This table contains calculated band gap, surface energy, ionisation energy and mean nearest-neighbour distance for 12 films that contain selenium. Method: PBE. Code: unnamed code.

```
crystal	crystal structure	film	band gap (eV)	surface energy (J/m²)	ionisation energy (eV)	mean nearest-neighbour distance (Å)
Sn4PbTe4Se(110)	I4mm	9.6 Å	0.517	0.128	4.371	2.98
K2Au2GeSe4(010)	Fddd	7.0 Å	1.812	0.141	5.115	2.61
GaInSe3(11-20)	R3c	10.2 Å	0.581	0.149	5.864	2.46
Cd2Hg2Te3Se(11-20)	R3m	11.6 Å	0.607	0.151	5.171	2.76
Rb2Se(110)	antifluorite	23.0 Å	1.534	0.209	3.372	3.47
ZnCd2Se2S(100)	I-4m2	4.2 Å	1.967	0.238	5.739	2.45
MgZn3Se2S2(11-20)	P3m1	8.0 Å	2.331	0.306	5.974	2.37
MgZnSe2(11-20)	P3m1	8.3 Å	2.355	0.317	6.035	2.46
Sb4Te3Se3(110)	C2/m	3.5 Å	0.150	0.331	4.990	2.73
AlCuSe2(110)	I-42d	10.0 Å	1.222	0.350	5.330	2.38
Pb7SeS6(100)	C2/m	8.6 Å	0.748	0.362	4.676	2.75
SnSe2(110)	I-42d	13.4 Å	1.170	0.414	6.114	2.52
```

Crystals with a higher ionisation energy tend to have a smaller mean nearest-neighbour distance. Counter to this, SnSe2(110) combines a higher ionisation energy than AlCuSe2(110) (6.114 eV against 5.330 eV) with a larger mean nearest-neighbour distance (2.52 Å against 2.38 Å). No crystal in the table exceeds Rb2Se(110) in mean nearest-neighbour distance (3.47 Å), and none falls below MgZn3Se2S2(11-20) (2.37 Å).